For 13 films that contain copper, we calculated work function and surface energy with PBE as implemented in VASP, and the results are collected below.

| crystal | crystal structure | film | work function (eV) | surface energy (J/m²) |
|---|---|---|---|---|
| Zr4CuHg(101) | P4/mmm | 9.3 Å | 3.32 | 1.7 |
| TiAlCu(11-20) | P3m1 | 5.6 Å | 3.73 | 1.4 |
| Al2Cu2Pt(001) | C2/m | 13.4 Å | 3.78 | 1.4 |
| NaCu4Sb2(11-20) | R-3m | 6.4 Å | 3.91 | 0.6 |
| CuSn4(010) | Ccce | 18.1 Å | 4.00 | 0.4 |
| ZnCu2(100) | C2/m | 3.9 Å | 4.04 | 1.2 |
| Al2Cu(10-10) | CdI2 type | 12.5 Å | 4.10 | 1.1 |
| AlCuAg(100) | I4mm | 4.7 Å | 4.22 | 1.2 |
| Zn2Cu5(11-20) | R-3m | 5.3 Å | 4.30 | 1.3 |
| Co2CuAg(110) | P4mm | 7.6 Å | 4.46 | 1.4 |
| Co2Cu(100) | C2/m | 9.0 Å | 4.48 | 1.9 |
| InCuTe2(010) | C2/m | 8.3 Å | 4.75 | 0.3 |
| CuP2(001) | P2_1/c | 7.0 Å | 5.22 | 1.1 |

Knowing the surface energy of a crystal here tells you little about its work function. For the work function, the extremes are CuP2(001) (5.22 eV) and Zr4CuHg(101) (3.32 eV).